Below are the minimum optical phonon frequency and volume per atom of 20 crystals that contain hafnium, each calculated with SevenNet-l3i5+D3(BJ) using SevenNet.

| crystal | structure | min. optical phonon at Γ (cm⁻¹) | volume per atom (Å³) |
|---|---|---|---|
| Li2HfN2 | P-3m1 | 245.99 | 9.6 |
| HfSi2GeO8 | I-4m2 | -109.55 | 10.2 |
| Y2HfTiO7 | Cm | 82.67 | 15.6 |
| Zr3Hf2O10 | R-3m | 65.03 | 11.0 |
| HfGeO4 | P-4m2 | -104.06 | 10.6 |
| ZrHfPb2O6 | R3m | -94.34 | 14.7 |
| Hf2PS2Cl | Pm | 68.89 | 22.0 |
| Sr2HfTiO6 | Pmm2 | -132.67 | 13.1 |
| Ba3HfTi2O9 | Amm2 | 80.51 | 13.7 |
| Ba2Hf7S16 | R-3 | 53.23 | 22.2 |
| HfTiPb2O6 | Pmm2 | -67.72 | 13.6 |
| HfTiBr8 | P2 | 26.13 | 30.7 |
| HfTi2Pb3O9 | Cmmm | -178.22 | 12.9 |
| ZrHfO4 | Cmmm | 109.32 | 12.9 |
| ZrHfPb2O6 | P4mm | -58.65 | 14.6 |
| ZrHfI4Cl4 | P2 | 23.43 | 34.1 |
| HfGeO4 | P2/c | 96.68 | 12.2 |
| HfSi4GeN8 | Pm | 58.52 | 11.8 |
| SrHf2PbO6 | Pmm2 | 46.86 | 14.2 |
| Zr3HfO8 | I-42m | 60.26 | 11.4 |

Sorting by volume per atom does not bring the minimum optical phonon frequency into any recognisable order. The volume per atom hardly differs between Sr2HfTiO6 (13.1 Å³) and ZrHfO4 (12.9 Å³), while the minimum optical phonon frequency does, at -132.67 cm⁻¹ against 109.32 cm⁻¹. I list imaginary phonon frequencies as negative values. Any negative entry therefore means the structure is not stable as given.